## Ionisation energy, band gap and electron affinity of films with (001) faces

Here we report the ionisation energy, band gap and electron affinity for 9 films with (001) faces, all calculated with LDA using GPAW. Before these calculations, we relax all crystal structures with PBEsol.

| crystal | crystal structure | film | ionisation energy (eV) | band gap (eV) | electron affinity (eV) |
|---|---|---|---|---|---|
| KF(001) | rock salt | 21.2 Å | 6.41 | 5.497 | 0.92 |
| RbCl(001) | rock salt | 16.4 Å | 6.27 | 4.570 | 1.70 |
| SiO2(001) | P4_32_12 | 7.0 Å | 8.33 | 3.557 | 4.77 |
| HfO2(001) | – | 10 Å, O at the surface | 6.23 | 3.421 | 2.81 |
| Ta2O5(001) | C2/c | 13.4 Å | 8.72 | 2.642 | 6.08 |
| InS(001) | Pnnm | 3.9 Å | 5.61 | 1.328 | 4.28 |
| Ga2O3(001) | C2/m | 11.3 Å | 7.13 | 1.116 | 6.02 |
| AgCl(001) | rock salt | 10.9 Å | 5.70 | 0.816 | 4.88 |
| PtI2(001) | P2_1/c | 6.7 Å | 5.48 | 0.326 | 5.15 |

The electron affinity and the band gap tend to move in opposite directions: a larger electron affinity usually comes with a smaller band gap. Ta2O5(001) and AgCl(001) run against this tendency: Ta2O5(001) has the larger electron affinity (6.08 eV against 4.88 eV), yet its band gap is larger (2.642 eV against 0.816 eV). The electron affinity ranges from 0.92 eV for KF(001) to 6.08 eV for Ta2O5(001).